Density, mean nearest-neighbour distance and formation energy of crystals of space group P4/mmm

Calculations with PBEsol in VASP 6.6.1 supply the density, mean nearest-neighbour distance and formation energy of 10 crystals of space group P4/mmm, which the following table sets side by side. The formula alone fixes the mean atomic mass, so this column is not a computed result.

<table>
<tr><th>crystal</th><th>mean atomic mass (u)</th><th>density (g/cm³)</th><th>mean nearest-neighbour distance (Å)</th><th>formation energy (eV/atom)</th></tr>
<tr><td>OsTcO6</td><td>47.90</td><td>6.14</td><td>1.8588</td><td>−1.2763</td></tr>
<tr><td>MnAlRu6</td><td>86.04</td><td>10.89</td><td>2.6065</td><td>0.0254</td></tr>
<tr><td>NaAgICl</td><td>73.30</td><td>4.75</td><td>2.8845</td><td>−0.9895</td></tr>
<tr><td>Al6CuPt</td><td>52.56</td><td>5.81</td><td>2.6705</td><td>−0.3116</td></tr>
<tr><td>MnFe6Ge</td><td>57.83</td><td>8.76</td><td>2.4115</td><td>−0.0461</td></tr>
<tr><td>Mg4Sb2Se</td><td>59.96</td><td>3.77</td><td>2.8223</td><td>−0.3374</td></tr>
<tr><td>WMo3</td><td>117.92</td><td>12.68</td><td>2.7157</td><td>−0.0055</td></tr>
<tr><td>La2AlNiO6</td><td>45.95</td><td>7.08</td><td>2.0350</td><td>−2.8570</td></tr>
<tr><td>RbTlH2</td><td>72.97</td><td>6.20</td><td>2.9251</td><td>0.1966</td></tr>
<tr><td>ZrHfGe2O6</td><td>51.10</td><td>6.28</td><td>2.1997</td><td>−2.1844</td></tr>
</table>

Where the mean nearest-neighbour distance is larger, the mean atomic mass tends to be higher too. With a mean nearest-neighbour distance of 2.8223 Å, Mg4Sb2Se outranks MnAlRu6 at 2.6065 Å. Its mean atomic mass, however, comes out lower: 59.96 u for Mg4Sb2Se against 86.04 u for MnAlRu6. The largest mean nearest-neighbour distance belongs to RbTlH2 (2.9251 Å) and the smallest to OsTcO6 (1.8588 Å).